### Crystals that contain titanium: calculated maximum lasting d-shell moments

We calculated maximum lasting d-shell moments for 15 crystals that contain titanium. The method was PBEsol+DMFT, and the program was w2dynamics. Structure relaxation was done separately, with r2SCAN+D3(BJ). DMFT describes the paramagnet at 600 K. The formula of each crystal fixes its mean atomic mass. The calculations play no part in it.

| crystal | max. lasting moment of a d shell (μB) | mean atomic mass (u) |
|---|---|---|
| ZrTiS6 (Pm) | 0.00 | 41 |
| TiSe3 (P2_1/m) | 0.00 | 71 |
| TiS3 (P2_1/m) | 0.02 | 36 |
| TiS2 (R3m) | 0.04 | 37 |
| HfTiS6 (Pm) | 0.04 | 52 |
| Zr3TiSe4S4 (Cm) | 0.04 | 64 |
| TiSe2 (R-3m) | 0.06 | 69 |
| TiGeTe6 (C2/m) | 0.07 | 111 |
| TiNbSe (P4/nmm) | 0.08 | 73 |
| TiTeSe (P2_1/m) | 0.09 | 85 |
| TiTe2 (CdI2 type) | 0.13 | 101 |
| ZrTiTe4 (P2/m) | 0.13 | 108 |
| Hf3TiTe8 (R-3m) | 0.19 | 134 |
| TiPtTe4 (P2/m) | 0.28 | 126 |
| Ti2VTe2S4 (C2/m) | 1.99 | 59 |

On the whole, the maximum lasting d-shell moment follows the mean atomic mass upward. TiGeTe6 and Ti2VTe2S4 go against the tendency. The mean atomic mass is higher for TiGeTe6, at 111 u against 59 u. Its maximum lasting d-shell moment is still smaller, at 0.07 μB against 1.99 μB.